Below are 7 crystals of three elements with their effective hole mass, effective electron mass and band gap, as calculated in PySCF with PBEsol+D3. The structures used here come from an earlier relaxation with PBEsol. Unlike the other columns, the mean atomic mass needs no calculation beyond the formula.

| crystal | structure | hole mass (mₑ) | electron mass (mₑ) | mean atomic mass (u) | band gap (eV) |
|---|---|---|---|---|---|
| ZnCd3S4 | P-43m | 0.29 | 0.1 | 66.36 | 1.15 |
| CsK3I4 | Pm-3m | 0.92 | 0.3 | 94.73 | 3.58 |
| B12SbP | R3m | 0.66 | 0.3 | 20.18 | 2.57 |
| Cs3KI4 | Pm-3m | 1.02 | 0.3 | 118.18 | 3.68 |
| ZnCd3Se4 | P-43m | 0.15 | 0.1 | 89.81 | 0.58 |
| BaSeS3 | P2_1/m | 0.59 | 0.4 | 62.50 | 0.70 |
| ZnCd3Te4 | P-43m | 0.15 | 0.1 | 114.13 | 0.79 |

On the whole, the band gap and the effective hole mass go up together: a larger band gap tends to come with a larger effective hole mass. ZnCd3S4 and BaSeS3 do not follow this. The band gap of ZnCd3S4 is larger (1.15 eV versus 0.70 eV), but its effective hole mass of 0.29 mₑ is smaller than the 0.59 mₑ of BaSeS3. The band gaps from PBEsol+D3 typically fall short of the measured ones.